Density of states near the Fermi level, distance to the site's neighbours and change in volume per atom of point defects in crystals that contain tungsten

Calculations with r2SCAN, run in the unnamed code, supply the density of states near the Fermi level, distance to the site's neighbours and change in volume per atom of the 9 point defects in crystals that contain tungsten in the table.

```
crystal   crystal structure                      defect  DOS within 0.4 eV of the Fermi level (states/eV per atom)  mean distance to neighbours (Å)  change in volume (%)
W2MoSi6                C2/m  Bi-doped, cell of 45 atoms                                                       0.12                            2.742                 2.270
Ta2W2CN3               Cmm2  Hf-doped, cell of 32 atoms                                                       0.12                            2.251                 0.888
WN                  WC type                    12.5% Sb                                                       0.19                            2.624                11.678
TiAl6W               P4/mmm  Mo-doped, cell of 32 atoms                                                       0.28                            2.787                 0.013
TaNb2WO8               Cmm2                      25% Sb                                                       0.33                            2.292                 3.342
WMo7N8                P-6m2                     3.12% B                                                       0.36                            2.179                 0.358
TaW2C                  R-3m  Al-doped, cell of 28 atoms                                                       0.45                            2.942                -0.893
W3Mo2                I4/mmm  Cr-doped, cell of 25 atoms                                                       0.50                            2.702                -0.933
WMo                    C2/m  Mn-doped, cell of 24 atoms                                                       0.53                            2.739                -0.612
```

As a rule, the crystals with the higher density of states near the Fermi level show the smaller change in volume per atom. Compare TaNb2WO8 with 25% Sb with Hf-doped Ta2W2CN3: the density of states near the Fermi level of TaNb2WO8 with 25% Sb, 0.33 states/eV per atom, exceeds that of Hf-doped Ta2W2CN3, 0.12 states/eV per atom, yet the change in volume per atom of TaNb2WO8 with 25% Sb, 3.342 %, is larger than the 0.888 % of Hf-doped Ta2W2CN3. Of the crystals in the table, 3 contain nitrogen. Their mean density of states near the Fermi level is 0.22 states/eV per atom, against 0.37 states/eV per atom for the remainder.